We calculate work function, mean nearest-neighbour distance and surface energy for 15 films that contain gold with r2SCAN, running the unnamed code, and list the results below.

| crystal | crystal structure | film | work function (eV) | mean nearest-neighbour distance (Å) | surface energy (J/m²) |
|---|---|---|---|---|---|
| Cu3Au(111) | Cu3Au type | 6.4 Å | 4.975 | 2.5830 | 1.346 |
| AuSn2(100) | Pbca | 10.4 Å | 4.371 | 2.7772 | 0.626 |
| Li2Mg4CoAu(11-20) | R-3m | 11.3 Å | 3.859 | 2.6747 | 0.992 |
| Ta8Au(001) | I4/mmm | 3.4 Å | 3.880 | 2.6130 | 2.828 |
| Zn2AuPd(110) | Heusler | 6.6 Å | 4.778 | 2.6336 | 1.087 |
| TiAu4(101) | I4/m | 13.5 Å | 5.059 | 2.7498 | 1.545 |
| AuPd(110) | P4/mmm | 10.0 Å | 5.331 | 2.8163 | 1.486 |
| CuAuPdSn2(11-20) | P3m1 | 8.9 Å | 4.561 | 2.6468 | 0.735 |
| Nb2Au3(110) | I4/mmm | 8.1 Å | 4.442 | 2.8169 | 1.708 |
| AlAu2(001) | I4/mmm | 13.1 Å | 4.815 | 2.7252 | 1.345 |
| InAuSn(001) | C2/m | 17.4 Å | 4.123 | 2.8235 | 0.382 |
| Al2In2CoAu(11-20) | R-3m | 8.4 Å | 4.336 | 2.4776 | 1.122 |
| Nb8Au(100) | I4/mmm | 14.5 Å | 3.784 | 2.7864 | 2.908 |
| NiAuSn8(010) | C222 | 17.5 Å | 4.181 | 2.7012 | 0.398 |
| CuAu(11-20) | WC type | 7.1 Å | 4.800 | 2.5540 | 1.147 |

For the work function, AuPd(110) leads the table with 5.331 eV, and Nb8Au(100) comes last with 3.784 eV. Comparing the work function with the surface energy across the table reveals no clear pattern. A close match in work function (3.859 eV for Li2Mg4CoAu(11-20), 3.880 eV for Ta8Au(001)) goes with a clear difference in surface energy (0.992 J/m² against 2.828 J/m²). We split the table: 3 crystals contain palladium and average 4.890 eV for the work function, the remaining ones 4.385 eV.